Computed refractive index at 589 nm, refractive index at 193 nm, extinction coefficient at 589 nm and extinction coefficient at 193 nm across crystals of space group C2

For 8 crystals of space group C2 I computed the refractive index at 589 nm, refractive index at 193 nm, extinction coefficient at 589 nm and extinction coefficient at 193 nm with r2SCAN (shifted to the HSE06 gap) in VASP, and the results are collected in the table below.

| crystal | refractive index at 589 nm | refractive index at 193 nm | extinction coefficient at 589 nm | extinction coefficient at 193 nm |
|---|---|---|---|---|
| Sc2In2P3F3 | 3.447 | 1.42 | 0.3 | 1.591 |
| Sc2In2As3F3 | 3.827 | 1.35 | 0.9 | 1.528 |
| Sc2In2N3F3 | 2.274 | 1.99 | 0.0 | 1.319 |
| CaAgAuSiS4 | 2.551 | 2.40 | 0.0 | 1.477 |
| Ag2HgSnSe2S2 | 3.043 | 2.26 | 0.6 | 1.401 |
| Mo3SiGe5 | 5.457 | 2.71 | 2.9 | 3.587 |
| Mo3Si4Ge2 | 5.974 | 2.93 | 2.1 | 3.626 |
| Mg2Ag4GeSnSe8 | 2.911 | 2.47 | 0.3 | 1.341 |

As a rough rule in this table, the extinction coefficient at 589 nm is higher for crystals whose refractive index at 589 nm is higher, although not every pair follows it. The trend breaks for Sc2In2P3F3 relative to Ag2HgSnSe2S2, where a higher refractive index at 589 nm (3.447 rather than 3.043) comes with an extinction coefficient at 589 nm that is lower, namely 0.3 rather than 0.6. For Sc2In2N3F3 0.0, Sc2In2P3F3 0.3, Sc2In2As3F3 0.9 the extinction coefficient at 589 nm goes up with each step down the group. Splitting the table, the 3 crystals that contain germanium come to a mean extinction coefficient at 589 nm of 1.8, and the others to 0.4.